# Density, mean nearest-neighbour distance and band gap of crystals that contain strontium

I calculated the density, mean nearest-neighbour distance and band gap of 6 crystals that contain strontium with BLYP+D3(BJ), using SIESTA, and the table lists the results.

```
crystal,density (g/cm³),mean nearest-neighbour distance (Å),band gap (eV)
SrSnO3 (cubic perovskite),6.02,2.233,0.55
Sr6GeCO2 (Imm2),4.52,2.594,0.74
Sr6SiGeO2 (Imm2),4.35,2.652,0.22
Sr2PI (R-3m),4.13,3.119,1.75
Sr2Si (antifluorite),3.17,3.259,0.91
SrCaH4 (Pmc2_1),2.88,2.315,3.39
```

On the whole, the band gap is smaller where the density is higher. SrSnO3 has a higher density than Sr6SiGeO2 (6.02 g/cm³ against 4.35 g/cm³), yet its band gap is larger: 0.55 eV against 0.22 eV. Among the crystals that contain oxygen, 3 in all, the density averages 4.96 g/cm³. The remaining crystals average 3.39 g/cm³.